# Table: lattice parameter a, density of states near the Fermi level, Fermi velocity and density for crystals of the WC type

We look at 8 crystals of the WC type in this table. The columns hold the lattice parameter a, density of states near the Fermi level, Fermi velocity and density. Every value was calculated with GPAW using PBEsol.

```
crystal	a (Å)	DOS within 0.2 eV of the Fermi level (states/eV per atom)	mean Fermi velocity (×10⁵ m/s)	density (g/cm³)
RhRu	2.69	1.088	4.71	12.58
HfV	3.03	1.412	2.39	10.66
NbNi	2.76	0.835	4.03	8.95
VMn	2.54	1.694	2.63	7.31
TiCu	2.66	1.081	2.91	6.69
TiZn	2.70	0.625	3.59	6.26
SnS	3.77	0.262	7.23	5.42
BN	2.45	0.211	8.86	3.57
```

In this table, knowing the density of a crystal tells you little about its lattice parameter a. The two are not clearly linked. Which crystal has the largest lattice parameter a? It is SnS, at 3.77 Å. The smallest belongs to BN, at 2.45 Å.